**Band gaps, calculated for crystals that contain oxygen**

This table holds calculated band gaps for 8 crystals that contain oxygen. The method was LDA, and the program was VASP 6.6.1. Relaxation of the structures was done earlier, with PBE. Unlike the other columns, mean atomic mass is taken from the formula, not calculated. LDA usually gives band gaps below the measured values.

```
crystal,mean atomic mass (u),band gap (eV)
NbBiO4 (Pnna),61,3.0
Mn3SnO (R-3m),60,0.0
Sr2RuPbO6 (C2/m),58,0.0
Sr2HfTiO6 (P4/mmm),50,2.3
Ti2O (CdI2 type),37,0.0
ZrSiO4 (I4_1/a),31,4.1
SiO2 (rutile),20,5.0
SiO2 (P4_32_12),20,5.2
```

Crystals with a higher mean atomic mass mostly have a smaller band gap. An exception is NbBiO4. Its mean atomic mass, 61 u, is higher than that of Ti2O, 37 u, but its band gap, 3.0 eV, is larger than the 0.0 eV of Ti2O. The band gap averages 4.8 eV among the 3 crystals that contain silicon and 1.1 eV among the rest.